## Calculated minimum direct gaps for a set of crystals that contain antimony

This screening covered 10 crystals that contain antimony. Their minimum direct gaps were computed with r2SCAN in VASP and are collected in the table. The crystal structures used here had been relaxed beforehand with LDA. The mean atomic mass column needs no calculation, since it is fixed by the formula of each crystal.

```
crystal      structure  minimum direct gap (eV)  mean atomic mass (u)
InSb       zinc blende                     0.29                   118
IrSbS           Pmn2_1                     1.20                   115
GaInSb2         Pmn2_1                     0.26                   107
Ga2InSb3          Imm2                     0.43                   103
GaAlSb2             Cm                     0.69                    85
Ga4Sb2AsP         Ama2                     0.39                    79
K3Sb          P6_3/mmc                     0.99                    60
Ca2TaSbO6         I4/m                     1.62                    48
B3SbAsP           P3m1                     1.71                    43
Li2TaSbO6           R3                     4.21                    41
```

Crystals with a larger minimum direct gap tend to have a lower mean atomic mass, though not without exceptions. The trend has exceptions. IrSbS has a larger minimum direct gap than Ga4Sb2AsP (1.20 eV against 0.39 eV), yet its mean atomic mass, 115 u, is higher than that of Ga4Sb2AsP, 79 u. Mean minimum direct gap: 0.44 eV for the 4 crystals that contain gallium, 1.67 eV for all others.